**Maximum atomic spin moment, outward shift of the neighbours, maximum shift of a host atom and defect formation energy of point defects in crystals that contain nickel**

Each row is one of 12 point defects in crystals that contain nickel. The maximum atomic spin moment, outward shift of the neighbours, maximum shift of a host atom and defect formation energy come from calculations with PBEsol. The program was the unnamed code.

| crystal | crystal structure | defect | max. spin moment of an atom (μB) | mean outward shift of neighbours (Å) | max. shift of a host atom (Å) | defect formation energy (eV) |
|---|---|---|---|---|---|---|
| LiNiP2O7 | C2 | O vacancy (site 4 of 4), cell of 32 atoms | 1.5 | 0.8 | 0.83 | 1.513 |
| MgNiO3 | R-3 | O vacancy, cell of 39 atoms | 0.6 | 0.1 | 0.20 | 2.517 |
| Fe2Ni | Immm | Fe-on-Ni antisite, cell of 27 atoms | 2.6 | 0.0 | 0.02 | 0.495 |
| Fe2CoNi4Pd | Pmmm | Ni-on-Fe antisite, cell of 32 atoms | 2.8 | 0.0 | 0.02 | 0.403 |
| Al4CoNiPt2 | Amm2 | Co-on-Al antisite (site 1 of 2), +1.5% biaxial strain in the (001) plane, cell of 32 atoms | 1.4 | 0.0 | 0.12 | 1.713 |
| MnCo4Ni3 | P-4m2 | Ni-on-Mn antisite, cell of 32 atoms | 2.7 | 0.0 | 0.03 | -0.012 |
| Mn3Ni2PtSb3 | P3m1 | Sb vacancy (next to 6 Mn, 1 Ni and 3 Pt), cell of 35 atoms | 3.8 | 0.0 | 0.07 | 3.509 |
| Mn2Ni3Pt3 | P4mm | Ni-on-Pt antisite (next to 4 Mn, 4 Ni and 4 Pt), cell of 32 atoms | 3.4 | 0.0 | 0.06 | 0.446 |
| CoNiPt2 | Cmmm | Pt vacancy (site 1 of 2), cell of 31 atoms | 2.0 | -0.1 | 0.07 | 2.186 |
| MnNiP | P-62m | Ni vacancy, cell of 26 atoms | 2.3 | -0.1 | 0.12 | 1.164 |
| LaNi5 | P6/mmm | La vacancy, cell of 35 atoms | 0.5 | -0.1 | 0.33 | 4.881 |
| TiNiBi2Se6 | R3 | Ti-on-Bi antisite (site 2 of 2), cell of 30 atoms | 1.0 | -0.3 | 0.42 | -1.883 |

Compare the maximum shift of a host atom with the maximum atomic spin moment. In most cases the crystal whose maximum shift of a host atom is larger has the smaller maximum atomic spin moment. The Sb vacancy in Mn3Ni2PtSb3 is an exception. Its maximum shift of a host atom is larger than that of the Fe-on-Ni antisite in Fe2Ni (0.07 Å against 0.02 Å). Yet its maximum atomic spin moment is larger: 3.8 μB against 2.6 μB. 4 crystals in the table contain manganese. Their mean maximum atomic spin moment is 3.0 μB. The rest average 1.6 μB. The maximum atomic spin moment ranges from 0.5 μB for the La vacancy in LaNi5 to 3.8 μB for the Sb vacancy in Mn3Ni2PtSb3.

We treat neutral defects only. Their energies refer to exchange of atoms with the pure elements.